The following table summarises the mean nearest-neighbour distance, longitudinal speed of sound, bulk modulus and Young's modulus of 8 crystals of space group Im-3m, each calculated with PBEsol as implemented in VASP.

```
crystal   mean nearest-neighbour distance (Å)  longitudinal speed of sound (km/s)  bulk modulus (GPa)  Young's modulus (GPa)
Cs3RbI4                                  3.88                                2.27                13.0                  19.72
Y4In3Cu                                  3.17                                4.13                68.1                  82.34
Sc4CuAg3                                 2.90                                4.68                93.0                  89.29
Ti4Be3Ru                                 2.57                                7.23               154.0                 213.94
Al4Ni3Ru                                 2.51                                6.66               185.3                 209.52
Ti4BeRu3                                 2.62                                6.80               207.3                 272.75
Al4CoRu3                                 2.55                                6.90               212.3                 288.04
Al3GaIr4                                 2.60                                5.19               250.0                 262.41
```

Looking down the table, one sees that the longitudinal speed of sound mostly runs opposite to the mean nearest-neighbour distance: crystals with a larger mean nearest-neighbour distance usually have a lower longitudinal speed of sound. Ti4Be3Ru is an exception to this trend: its mean nearest-neighbour distance is larger than that of Al4Ni3Ru (2.57 Å against 2.51 Å), yet its longitudinal speed of sound is higher (7.23 km/s against 6.66 km/s). At the two ends of the range in mean nearest-neighbour distance are Cs3RbI4, with 3.88 Å, and Al4Ni3Ru, with 2.51 Å. The mean nearest-neighbour distance hardly distinguishes Ti4Be3Ru (2.57 Å) from Al3GaIr4 (2.60 Å), but the longitudinal speed of sound does: 7.23 km/s against 5.19 km/s.